Listed are 12 crystals that contain vanadium with their Fermi velocity and density of states near the Fermi level, as calculated in VASP with SCAN. Relaxation of the structures had been done with PBE, ahead of the calculations listed here. The mean atomic mass needed no calculation beyond the formula. These results say nothing about whether each crystal can be made. Some of them exist only on paper.

```
crystal  structure  mean atomic mass (u)  mean Fermi velocity (×10⁵ m/s)  DOS within 0.2 eV of the Fermi level (states/eV per atom)
TaVSiC         R3m                    68                            3.55                                                       0.88
NbVW2         P2/m                   128                            4.96                                                       0.78
Ta2VMn        P2/m                   117                            3.92                                                       0.93
TiTaVC         R3m                    73                            2.87                                                       0.93
VSe      NiAs type                    65                            3.98                                                       0.25
VSiGe         I4mm                    51                            5.02                                                       0.42
VMoP2         Imm2                    52                            3.84                                                       0.51
TaVC2         R-3m                    64                            4.98                                                       0.40
VWN2         P-3m1                    66                            4.95                                                       0.50
VSi2        I4/mmm                    36                            5.28                                                       0.39
TiVCN          R3m                    31                            4.29                                                       0.42
VCrP2         Imm2                    41                            3.03                                                       0.58
```

A tendency showed between Fermi velocity and density of states near the Fermi level: as one rose, the other mostly fell. The comparison of VSiGe with VSe ran the other way. With 5.02 ×10⁵ m/s against 3.98 ×10⁵ m/s, VSiGe had the higher Fermi velocity, yet its density of states near the Fermi level of 0.42 states/eV per atom was higher than the 0.25 states/eV per atom of VSe. Likewise, Ta2VMn had a higher Fermi velocity than VCrP2 (3.92 ×10⁵ m/s against 3.03 ×10⁵ m/s), while the density of states near the Fermi level of Ta2VMn (0.93 states/eV per atom) was higher than that of VCrP2 (0.58 states/eV per atom). The Fermi velocity ranged from 2.87 ×10⁵ m/s for TiTaVC to 5.28 ×10⁵ m/s for VSi2.